Crystals with the fluorite structure: Fermi velocities

Below are 6 crystals with the fluorite structure. Their Fermi velocities come from calculations with WC in Quantum ESPRESSO. The relaxation of the structures was done beforehand, with PBEsol. The mean atomic mass is fixed by the formula. The calculations do not change it.

| crystal | mean atomic mass (u) | mean Fermi velocity (×10⁵ m/s) |
|---|---|---|
| NiSi2 | 38.3 | 6.626 |
| ZrS2 | 51.8 | 3.402 |
| CoRh2 | 88.3 | 2.014 |
| CoCu2 | 62.0 | 1.557 |
| CoNi2 | 58.8 | 1.512 |
| CoAg2 | 91.6 | 1.508 |

NiSi2 has the highest Fermi velocity in the table, at 6.626 ×10⁵ m/s. CoAg2 has the lowest Fermi velocity, at 1.508 ×10⁵ m/s. There is a trend in the table. Crystals with a higher mean atomic mass tend to have a lower Fermi velocity. CoRh2 and CoNi2 go against this trend. The mean atomic mass of CoRh2 is higher (88.3 u against 58.8 u). But its Fermi velocity is higher (2.014 ×10⁵ m/s against 1.512 ×10⁵ m/s).